For 12 crystals of space group P2_1/c, the formation energies were calculated with PET-OMAD-S in UPET 0.3.1 and collected in the table below. No calculation was needed for the mean atomic mass, which followed from the formula.

```
crystal,formation energy (eV/atom),mean atomic mass (u)
K2SnCl6,-1.5173,46
ZrHfS4,-1.4996,66
Ca2ZrSnS6,-1.4375,48
BaSnS2,-1.3276,80
Na2Zn2S3,-0.9070,39
Pd2SiGe,-0.5748,78
RuSbS,-0.5302,85
PdPtAs4,-0.4349,100
NaSb,-0.3198,72
OsSbS,-0.3194,115
PdPtSe4,-0.2740,103
Pt5Te4,-0.2345,165
```

A higher formation energy tended to go with a higher mean atomic mass in this table. An example that did not follow was Na2Zn2S3 against ZrHfS4. The formation energy was -0.9070 eV/atom for Na2Zn2S3 and -1.4996 eV/atom for ZrHfS4, yet the mean atomic mass of Na2Zn2S3 (39 u) was lower than that of ZrHfS4 (66 u). Likewise, NaSb had a higher formation energy than BaSnS2, -0.3198 eV/atom compared with -1.3276 eV/atom. Its mean atomic mass, at 72 u, was nevertheless lower than the 80 u recorded for BaSnS2. The mean formation energy was -1.4275 eV/atom for the 3 crystals that contain tin and -0.5660 eV/atom for the rest. At the two ends of the range of formation energy stood Pt5Te4 with -0.2345 eV/atom and K2SnCl6 with -1.5173 eV/atom.